Calculated density, bulk modulus and Young's modulus are given here for 17 crystals of space group R3. The method is PBE, and the program is VASP. The mean atomic mass is taken from the formula, not from the calculations.

| crystal | density (g/cm³) | bulk modulus (GPa) | mean atomic mass (u) | Young's modulus (GPa) |
|---|---|---|---|---|
| NaLiMgC2O6 | 2.5 | 50 | 15.84 | 75 |
| MgTiGeSnO6 | 4.9 | 102 | 35.95 | 142 |
| Al3GaS6 | 3.2 | 93 | 34.30 | 118 |
| LuY2ScO6 | 6.0 | 147 | 49.37 | 181 |
| YAl2GaO6 | 5.0 | 176 | 30.86 | 212 |
| MgZnSiGeO6 | 4.9 | 165 | 28.64 | 204 |
| ScAlGa2O6 | 5.0 | 192 | 30.74 | 230 |
| LaScAlBiO6 | 6.4 | 125 | 51.58 | 137 |
| Ru4SiGe3 | 9.4 | 182 | 81.28 | 222 |
| K2BiSbO6 | 4.9 | 57 | 50.49 | 69 |
| LiSn2SbO6 | 5.9 | 86 | 46.21 | 104 |
| Sc2GaInO6 | 5.2 | 170 | 37.04 | 185 |
| CsKSnH6O6 | 3.5 | 26 | 26.18 | 18 |
| Ag6MoSiO8 | 5.9 | 44 | 56.20 | 30 |
| Na2NbSbO6 | 4.4 | 74 | 35.66 | 91 |
| LaSc3O6 | 4.7 | 146 | 36.98 | 175 |
| BaScAlB2O7 | 2.9 | 77 | 28.57 | 60 |

The table shows a tendency. As the Young's modulus grows, the bulk modulus mostly grows as well. The tendency fails for NaLiMgC2O6 and BaScAlB2O7. The Young's modulus is 75 GPa for NaLiMgC2O6 and 60 GPa for BaScAlB2O7. The bulk modulus is 50 GPa for NaLiMgC2O6 and 77 GPa for BaScAlB2O7, so that of NaLiMgC2O6 is lower.